Consider 9 crystals of space group P3m1. For each of them, minimum optical phonon frequency and Debye temperature were calculated with SevenNet-0, using SevenNet, and the results are collected in the table.

| crystal | min. optical phonon at Γ (cm⁻¹) | elastic Debye temperature (K) |
|---|---|---|
| Al2CuPt | 61.71 | 216 |
| GaIn2As2P | 41.24 | 232 |
| TiNbC | 207.79 | 459 |
| AlCuO2 | 39.52 | 354 |
| Al4Bi2SbP | 34.13 | 198 |
| In4As3P | 34.32 | 205 |
| Zn5HgSe2S4 | 26.19 | 252 |
| CoPdPt | 63.52 | 298 |
| TiWN | 167.06 | 443 |

Next, set minimum optical phonon frequency against Debye temperature. On the whole, the crystals with a higher minimum optical phonon frequency are those with a higher Debye temperature. Compare Al2CuPt with AlCuO2. With 61.71 cm⁻¹ against 39.52 cm⁻¹, Al2CuPt has the higher minimum optical phonon frequency, and still its Debye temperature is lower: 216 K against 354 K.